### Mean nearest-neighbour distance and density, computed for crystals that contain selenium

Below you'll find the mean nearest-neighbour distance and density of 9 crystals that contain selenium. Everything was calculated in the chgnet package at the CHGNet 0.3.0+D3(BJ) level. The mean atomic mass follows directly from the chemical formula, so no calculation was needed for it.

| crystal | structure | mean nearest-neighbour distance (Å) | mean atomic mass (u) | density (g/cm³) |
|---|---|---|---|---|
| Si3GeSeN4O | P1 | 1.773 | 31 | 3.88 |
| MoSeS | P6_3mc | 2.450 | 69 | 6.23 |
| ZnCu2GeSe4 | I-42m | 2.390 | 73 | 5.63 |
| GaSe | P6_3mc | 2.444 | 74 | 5.18 |
| SnSeS | C2/m | 2.631 | 77 | 5.41 |
| ZrSnSe3S | P3m1 | 2.660 | 80 | 5.56 |
| WMoSe4 | C2/m | 2.534 | 99 | 8.29 |
| W2Se3S | Cm | 2.473 | 106 | 9.11 |
| Sb2Te2Se | R-3m | 2.982 | 116 | 6.45 |

Sb2Te2Se has the largest mean nearest-neighbour distance here, 2.982 Å. At the other end is Si3GeSeN4O, with 1.773 Å. Roughly speaking, crystals with a larger mean nearest-neighbour distance tend to have a higher mean atomic mass too. SnSeS and W2Se3S don't follow the trend. The mean nearest-neighbour distance of SnSeS is 2.631 Å, that of W2Se3S 2.473 Å, yet SnSeS has the lower mean atomic mass: 77 u against 106 u. If you only looked at mean nearest-neighbour distance, you'd call MoSeS (2.450 Å) and W2Se3S (2.473 Å) alike. Their mean atomic mass of 69 u and 106 u says otherwise.